**Minimum optical phonon frequency and mean nearest-neighbour distance for a set of crystals of two elements**

Each row holds one of 7 crystals of two elements, together with its minimum optical phonon frequency and mean nearest-neighbour distance. The values come from PBE+D3(BJ)-ATM calculations run in the unnamed code.

| crystal | min. optical phonon at Γ (cm⁻¹) | mean nearest-neighbour distance (Å) |
|---|---|---|
| BN (wurtzite) | 473.2 | 1.5607 |
| AlN (P6_3/mmc) | 246.3 | 1.9025 |
| AlN (wurtzite) | 236.5 | 1.8907 |
| GeO2 (rutile) | 146.1 | 1.8948 |
| AlAu2 (I4/mmm) | 89.7 | 2.7283 |
| TiO2 (P4_2/mnm) | -46.2 | 1.9522 |
| Sb2O3 (P-3m1) | -150.2 | 2.2732 |

Of all entries, BN has the highest minimum optical phonon frequency (473.2 cm⁻¹) and Sb2O3 the lowest (-150.2 cm⁻¹). On the whole, mean nearest-neighbour distance and minimum optical phonon frequency move in opposite directions: where the mean nearest-neighbour distance is larger, the minimum optical phonon frequency tends to be lower. Not every pair follows this. AlN (P6_3/mmc) has a larger mean nearest-neighbour distance than AlN (wurtzite), 1.9025 Å against 1.8907 Å, yet its minimum optical phonon frequency is higher: 246.3 cm⁻¹ against 236.5 cm⁻¹. Averaged over the 3 crystals that contain nitrogen, the minimum optical phonon frequency is 318.7 cm⁻¹, against 9.9 cm⁻¹ for the rest. Imaginary phonon frequencies are listed as negative numbers in this table. Any such entry shows that the structure is unstable as given.